The following table contains calculated values of the minimum direct gap and density for 8 crystals that contain sulfur. The calculations were carried out in the unnamed plane-wave code with r2SCAN. The mean atomic mass in the table is not a result of the calculations but follows from the formula.

```
crystal            minimum direct gap (eV)  mean atomic mass (u)  density (g/cm³)
PbSO3 (P2_1/m)                       3.744                  57.5             6.47
Cd4HgS5 (Imm2)                       1.107                  81.1             5.28
Zn2SeS (P-4m2)                       2.166                  60.4             4.76
Zn2GaCuS4 (I-42m)                    1.748                  49.0             4.27
MgCu2SnS4 (I-4)                      0.668                  49.8             4.01
Sc2HgS4 (P-42m)                      2.018                  59.8             3.76
AlS (Pnnm)                           2.188                  29.5             2.11
KCSN (Pbcm)                          4.547                  24.3             1.92
```

For most entries, a higher mean atomic mass is accompanied by a higher density. This does not hold for Zn2SeS and PbSO3. The mean atomic mass of Zn2SeS is higher (60.4 u against 57.5 u), but its density is lower (4.76 g/cm³ against 6.47 g/cm³). Zn2SeS is the less dense of the two although its atoms are heavier. This is explained by the larger volume per atom of Zn2SeS, 21.106 Å³ against 14.735 Å³ for PbSO3. Since density is the mean atomic mass divided by the volume per atom, the larger volume outweighs the larger mass. The density ranges from 1.92 g/cm³ for KCSN to 6.47 g/cm³ for PbSO3.